We calculated the elastic constant C44 and band gap of 9 crystals with the half-Heusler structure that contain bismuth. The calculations used PBEsol and were run in the unnamed code. PBEsol usually gives band gaps that are smaller than measured values.

```
crystal  C44 (GPa)  band gap (eV)
VFeBi           12            0.3
LiMgBi          24            0.0
LaNiBi          28            0.4
LaPtBi          30            0.0
MgCuBi          37            0.0
LuPtBi          45            0.0
YPtBi           46            0.0
YNiBi           47            0.2
HfRhBi          55            0.3
```

Across these crystals, the elastic constant C44 says little about the band gap.